For 8 crystals of space group Cm, the band gap and formation energy given below were obtained from PBE calculations performed with VASP 6.6.1.

\begin{tabular}{lrr}
\hline
crystal & band gap (eV) & formation energy (eV/atom) \\
\hline
NaSn2HO5 & 0.000 & -1.391 \\
GdSc3O6 & 3.616 & -3.407 \\
Ti8Si5Ge3 & 0.000 & -0.564 \\
Mg2InAgSe4 & 0.262 & -0.818 \\
Ti3VSi8 & 0.000 & -0.491 \\
Al4B4P7N & 0.000 & -0.190 \\
Al8Si3C3 & 0.000 & 0.150 \\
Sc2GeSnTe5 & 0.463 & -0.707 \\
\hline
\end{tabular}

Crystals with a larger band gap tend to have a lower formation energy. Not all crystals follow this pattern. The band gap is larger for Sc2GeSnTe5 (0.463 eV) than for NaSn2HO5 (0.000 eV), whereas the formation energy of Sc2GeSnTe5 (-0.707 eV/atom) is higher than that of NaSn2HO5 (-1.391 eV/atom). Of all entries, Al8Si3C3 shows the highest formation energy, 0.150 eV/atom, and GdSc3O6 the lowest, -3.407 eV/atom.